All values in the table were calculated with rVV10 using VASP. They cover the lattice parameter a and lattice parameter b of 6 crystals of space group Pmmn.

```json
[
  {"crystal": "LuSBr", "a (Å)": 3.981, "b (Å)": 5.3140},
  {"crystal": "GaSBr", "a (Å)": 3.601, "b (Å)": 5.1866},
  {"crystal": "CdHgO2", "a (Å)": 3.464, "b (Å)": 4.8255},
  {"crystal": "CrSBr", "a (Å)": 3.571, "b (Å)": 4.7732},
  {"crystal": "CoSBr", "a (Å)": 3.442, "b (Å)": 4.4713},
  {"crystal": "TiClO", "a (Å)": 3.271, "b (Å)": 4.0305}
]
```

LuSBr has the largest lattice parameter a in the table (3.981 Å), and TiClO has the smallest lattice parameter a (3.271 Å). The lattice parameter a follows the lattice parameter b in most cases: a larger lattice parameter b, a larger lattice parameter a. Compare CdHgO2 and CrSBr: lattice parameter b 4.8255 Å and 4.7732 Å, lattice parameter a 3.464 Å and 3.571 Å. Despite the larger lattice parameter b, CdHgO2 has the smaller lattice parameter a.